### Computed effective electron mass and band gap, crystals that contain phosphorus

The table lists the effective electron mass and band gap of 8 crystals that contain phosphorus, calculated with PBEsol+D3 in GPAW. The geometries come from an earlier relaxation with another method, PBE.

| crystal | structure | electron mass (mₑ) | band gap (eV) |
|---|---|---|---|
| CdHgPCl | Pmm2 | 0.171 | 0.841 |
| AlGa2As2P | Imm2 | 0.071 | 0.928 |
| Al2Ga2P3N | Cm | 0.196 | 0.929 |
| Al2Ga2P3N | Pm | 0.180 | 0.989 |
| AlIn2P3 | I-4m2 | 0.094 | 1.060 |
| Si2P2O | Cmc2_1 | 0.484 | 1.494 |
| Ga3PO7 | R3m | 0.320 | 3.007 |
| SiP2O7 | P6_3/m | 0.543 | 5.829 |

SiP2O7 has the largest effective electron mass in the table, 0.543 mₑ. AlGa2As2P has the smallest effective electron mass, 0.071 mₑ. Where the band gap is larger, the effective electron mass tends to be larger as well.

Compare AlIn2P3 and Al2Ga2P3N (Cm): AlIn2P3 has the larger band gap (1.060 eV, 0.929 eV), but the smaller effective electron mass (0.094 mₑ, 0.196 mₑ). For the 3 crystals that contain oxygen, the mean effective electron mass is 0.449 mₑ. For the rest it is 0.142 mₑ.